# Poisson's ratio and mean nearest-neighbour distance for a set of crystals of four elements

The 18 crystals of four elements in the table are listed with their Poisson's ratio and mean nearest-neighbour distance. These were obtained from calculations with PET-MAD-S 1.6 in UPET. The mean atomic mass requires no calculation beyond the formula.

```
crystal             Poisson's ratio  mean nearest-neighbour distance (Å)  mean atomic mass (u)
B4Sb2AsP (P3m1)              0.1853                                2.104                    49
NaSr2SiBr (P4mm)             0.2457                                2.998                    61
CsRbPtI6 (F-43m)             0.2493                                2.998                   131
Sc2AlGa3N6 (P3m1)            0.2571                                2.121                    34
Si4Ge4PbC (Cm)               0.2575                                2.247                    62
NbV2CN2 (Pm)                 0.2585                                1.964                    39
Cs2TeICl5 (I4mm)             0.2710                                2.876                    78
Mg6Al3BS12 (Pm)              0.2818                                2.233                    28
TaWMoN3 (R3)                 0.2857                                2.189                    84
Al3In3Sb4P2 (P3m1)           0.2894                                2.573                    81
GaIn5SbAs5 (P3m1)            0.2928                                2.612                    95
La2SeNF (C2/m)               0.3011                                2.537                    78
MgIn2SnAs4 (Aem2)            0.3083                                2.614                    84
AlIn2AsN2 (Cm)               0.3195                                2.127                    60
LiCdPdSn (F-43m)             0.3315                                2.832                    86
LuNb4AgO12 (P-1)             0.3423                                1.876                    47
HfTiIr2Si4 (Pm)              0.3457                                2.415                    90
LiAg3Pd2H4 (Amm2)            0.4011                                1.842                    55
```

Sorting by the mean nearest-neighbour distance does not give any clear pattern in the Poisson's ratio.